### A survey of ionisation energy, band gap and electron affinity in films with (0001) faces

All entries in the table below, the ionisation energy, band gap and electron affinity of 13 films with (0001) faces, are results of calculations with HSE06 performed in VASP 6.6.1. All structures were first relaxed with PBEsol and then used as they were.

```
crystal      crystal structure                               film  ionisation energy (eV)  band gap (eV)  electron affinity (eV)
Nd2O3(0001)              P-3m1                              6.0 Å                   5.921          4.023                     1.9
Ge4Br(0001)                  –  13 Å, H-capped, Br at the surface                   5.749          0.841                     4.9
In2O3(0001)               R-3c                              7.2 Å                   7.795          3.065                     4.7
Te(0001)                P3_221                             11.9 Å                   5.419          0.438                     5.0
B6As(0001)                R-3m                              7.9 Å                   6.030          2.215                     3.8
Ge4Cl(0001)                  –  13 Å, H-capped, Cl at the surface                   6.200          0.859                     5.3
GdCl3(0001)             P6_3/m                              8.1 Å                   9.072          6.349                     2.7
SnO2(0001)              P3_121                              6.3 Å                   9.039          2.930                     6.1
Ge(0001)              P6_3/mmc                    6.6 Å, H-capped                   4.989          1.459                     3.5
Li3Bi(0001)           P6_3/mmc                             16.9 Å                   3.265          1.065                     2.2
Al2S3(0001)               R-3c                             10.9 Å                   7.642          2.196                     5.4
SiO2(0001)              P3_221                              7.3 Å                   9.692          5.358                     4.3
Al2O3(0001)               R-3c                             10.8 Å                   7.855          6.409                     1.4
```

There is a general tendency for the band gap to be larger where the ionisation energy is higher. One exception is Al2S3(0001): its ionisation energy of 7.642 eV is higher than that of Nd2O3(0001) (5.921 eV), but its band gap, 2.196 eV, is smaller than the 4.023 eV of Nd2O3(0001). Likewise, Ge4Br(0001) and Ge(0001) do not follow the general pattern: the ionisation energy is higher for Ge4Br(0001) (5.749 eV) than for Ge(0001) (4.989 eV), while the band gap is smaller for Ge4Br(0001) (0.841 eV) than for Ge(0001) (1.459 eV).